The table lists the calculated electron affinity, mean nearest-neighbour distance and minimum direct gap of 11 films with (11-20) faces. All values were obtained with AM05 in SIESTA 5.4.2.

| crystal | crystal structure | film | electron affinity (eV) | mean nearest-neighbour distance (Å) | minimum direct gap (eV) |
|---|---|---|---|---|---|
| KYS2(11-20) | R-3m | 6.1 Å | 2.21 | 2.7634 | 1.702 |
| Hg2TeS(11-20) | R3m | 6.6 Å | 3.87 | 2.5887 | 1.194 |
| AlN(11-20) | wurtzite | 4.7 Å | 3.25 | 1.8372 | 2.182 |
| TiHgN2(11-20) | P3m1 | 3.4 Å | 2.53 | 1.9090 | 1.631 |
| CdSiP2(11-20) | – | 8 Å, P at the surface | 4.54 | 2.2854 | 0.708 |
| ZnTe(11-20) | wurtzite | 6.4 Å | 3.03 | 2.6115 | 2.569 |
| AlP(11-20) | wurtzite | 7.7 Å | 3.90 | 2.3416 | 1.802 |
| LaLuO3(11-20) | P3m1 | 5.6 Å | 0.65 | 2.1661 | 3.342 |
| Cd2SeS(11-20) | P3m1 | 6.3 Å | 3.86 | 2.5295 | 2.084 |
| SbAs(11-20) | R3m | 10.1 Å | 4.36 | 2.6538 | 0.224 |
| HgCdTe2(11-20) | P3m1 | 9.2 Å | 3.68 | 2.7849 | 1.465 |

The minimum direct gap and the electron affinity tend to move in opposite directions: where the minimum direct gap is larger, the electron affinity is mostly smaller. The tendency does not hold for AlN(11-20) compared with KYS2(11-20). Although the minimum direct gap of AlN(11-20) is larger, at 2.182 eV against 1.702 eV, its electron affinity of 3.25 eV is larger than the 2.21 eV of KYS2(11-20).